**Calculated formation energy and band gap of crystals of space group P31m**

The following values of formation energy and band gap for 9 crystals of space group P31m are calculated, not measured. The calculations used PBE as implemented in GPAW. No calculation is needed for the mean atomic mass, which is determined by the formula.

\begin{tabular}{lrrr}
\hline
crystal & formation energy (eV/atom) & band gap (eV) & mean atomic mass (u) \\
\hline
Cs3As5O9 & -1.41 & 3.13 & 53.96 \\
Mg5CdTe5Se & -0.86 & 1.98 & 79.24 \\
Mg6Te2SeS3 & -1.18 & 1.96 & 48.02 \\
NaLi2Cu3Cl6 & -1.13 & 1.27 & 36.68 \\
HfTi2Si3C6 & -0.11 & 1.10 & 35.88 \\
Zr2HfSi3C6 & -0.04 & 0.92 & 43.10 \\
Mg3Si2SnN6 & -0.63 & 0.42 & 27.65 \\
Ta2NbSi9C12 & -0.03 & 0.00 & 35.49 \\
Ca3Zn6Bi2As3P & -0.51 & 0.00 & 79.08 \\
\hline
\end{tabular}

As a rule, though not always, a higher formation energy comes with a smaller band gap. Compare HfTi2Si3C6 and Mg3Si2SnN6: the formation energy is higher for HfTi2Si3C6 (-0.11 eV/atom as opposed to -0.63 eV/atom), yet the band gap of HfTi2Si3C6 is larger, at 1.10 eV against 0.42 eV. Another exception is Zr2HfSi3C6, whose formation energy of -0.04 eV/atom is higher than the -0.51 eV/atom of Ca3Zn6Bi2As3P, while its band gap of 0.92 eV is nonetheless larger than that of Ca3Zn6Bi2As3P, which is 0.00 eV. The 4 crystals that contain silicon have a mean band gap of 0.61 eV. For the remainder the mean is 1.67 eV.